Computed minimum direct gaps for crystals of space group Cm that contain sulfur

Calculations with SCAN in VASP 6.6.1 supply the minimum direct gaps of 9 crystals of space group Cm that contain sulfur, which the following table sets side by side. Before these calculations, PBE+D3(BJ) relaxes the crystal structures. We take the mean atomic mass straight from each formula rather than from the calculations.

```
crystal	mean atomic mass (u)	minimum direct gap (eV)
Pt2SnSe3S3	94	1.066
W2SeS3	90	1.658
Sn4Se5S3	80	1.119
GaIn3S4	68	1.115
W3MoSe5S3	95	1.384
WMoS4	68	1.722
Mo2SeS3	61	1.555
Ge2Sn2Se7S	81	0.340
W2MoSe3S3	89	1.579
```

We find no obvious pattern linking the mean atomic mass to the minimum direct gap across the table. No crystal here has a minimum direct gap above that of WMoS4, 1.722 eV, and none falls below that of Ge2Sn2Se7S, 0.340 eV.